Here we turn to 7 crystals of space group R3m. Their Fermi velocity, density of states near the Fermi level and mean nearest-neighbour distance, as calculated with r2SCAN+D3(BJ) in VASP 6.6.1, are listed in the table that follows. The column for the mean atomic mass requires no calculation, as it is given by the formula of each crystal.

| crystal | mean Fermi velocity (×10⁵ m/s) | DOS within 0.2 eV of the Fermi level (states/eV per atom) | mean nearest-neighbour distance (Å) | mean atomic mass (u) |
|---|---|---|---|---|
| BSbAsP | 13.62 | 0.21 | 2.131 | 59.62 |
| InAuIN | 2.58 | 0.24 | 2.513 | 113.17 |
| AlAuIN | 7.30 | 0.28 | 2.447 | 91.21 |
| GaAuIN | 6.81 | 0.30 | 2.493 | 101.90 |
| InBSbAs | 8.15 | 0.34 | 2.280 | 80.58 |
| GaAgTeSe | 4.73 | 0.67 | 2.554 | 96.04 |
| NbSe2 | 2.36 | 0.92 | 2.596 | 83.62 |

- In most cases, a crystal with a larger mean nearest-neighbour distance also has a higher density of states near the Fermi level, though this should be read as a tendency rather than a strict rule.
- InAuIN is one case that doesn't fit. Its mean nearest-neighbour distance of 2.513 Å is larger than the 2.280 Å of InBSbAs. Its density of states near the Fermi level of 0.24 states/eV per atom is lower than the 0.34 states/eV per atom of InBSbAs.
- In the series AlAuIN 0.28 states/eV per atom, GaAuIN 0.30 states/eV per atom, InAuIN 0.24 states/eV per atom, only one element changes, moving down a group of the periodic table, yet the density of states near the Fermi level neither rises nor falls all the way.
- Of the crystals in the table, NbSe2 has the highest density of states near the Fermi level, 0.92 states/eV per atom, and BSbAsP the lowest, 0.21 states/eV per atom.
- For the 3 crystals that contain gold, the mean density of states near the Fermi level is 0.27 states/eV per atom, and for all the others it is 0.54 states/eV per atom.

We should keep in mind that such calculations say nothing about whether every one of these crystals can be made. Some of them are known only on paper.